**Calculated density, formation energy and mean nearest-neighbour distance of crystals of two elements**

In this table you will find 7 crystals of two elements. I computed their density, formation energy and mean nearest-neighbour distance with PET-OMat-S, running UPET.

| crystal | structure | density (g/cm³) | formation energy (eV/atom) | mean nearest-neighbour distance (Å) |
|---|---|---|---|---|
| HfN | rock salt | 13.7 | -1.8055 | 2.27 |
| MnCo2 | CdI2 type | 9.4 | 0.0717 | 2.42 |
| Pt2Si | antifluorite | 14.7 | -0.7123 | 2.48 |
| InNi2 | P6_3/mmc | 9.2 | -0.0237 | 2.53 |
| GeSn | Imm2 | 5.3 | 0.0454 | 2.61 |
| Nb3Os | Pm-3n | 11.2 | -0.2369 | 2.67 |
| SrCa | Pmma | 2.2 | 0.0239 | 4.03 |

Of the crystals in the table, MnCo2 has the highest formation energy (0.0717 eV/atom) and HfN the lowest (-1.8055 eV/atom). Where the formation energy is higher, the density is mostly lower. Compare MnCo2 and SrCa. The formation energy is 0.0717 eV/atom for MnCo2 and 0.0239 eV/atom for SrCa, the density 9.4 g/cm³ and 2.2 g/cm³. Here the crystal with the higher formation energy has the higher density, contrary to the trend.